Crystals that contain lithium and their calculated mean nearest-neighbour distances

Calculations with PET-OMat-S+D3(BJ) in UPET supply the mean nearest-neighbour distances of the 10 crystals that contain lithium shown below. It should be understood that the mean atomic mass follows from the formula and is not a calculated result.

| crystal | structure | mean nearest-neighbour distance (Å) | mean atomic mass (u) |
|---|---|---|---|
| LiSbSe2 | I4_1/amd | 2.7716 | 71.7 |
| LiGaCl4 | C2/m | 2.3812 | 36.4 |
| CsLiCoF4 | P4/mmm | 2.1833 | 39.3 |
| K2Li3GaO4 | P2_1/c | 2.0543 | 23.3 |
| LiNbO3 | C2/m | 1.9980 | 29.6 |
| Li2MoF6 | P4_2/mnm | 1.9928 | 24.9 |
| Li2O | antifluorite | 1.9584 | 10.0 |
| Li2TaNbO6 | R3 | 1.9348 | 38.4 |
| LiO | P6_3/mmc | 1.7864 | 11.5 |
| LiVPO5 | Aem2 | 1.6326 | 21.1 |

At the upper end of the range in mean nearest-neighbour distance stands LiSbSe2, with 2.7716 Å. At the lower end stands LiVPO5, with 1.6326 Å. In general, a larger mean nearest-neighbour distance is accompanied by a higher mean atomic mass, though the relation is not strict. An exception is found in K2Li3GaO4 and Li2TaNbO6. The mean nearest-neighbour distance of K2Li3GaO4 is larger (2.0543 Å against 1.9348 Å), but its mean atomic mass, at 23.3 u, is lower than that of Li2TaNbO6, at 38.4 u. The mean atomic mass of Li2O is 10.0 u, that of Li2TaNbO6 is 38.4 u, even though the two crystals hardly differ in mean nearest-neighbour distance (1.9584 Å and 1.9348 Å).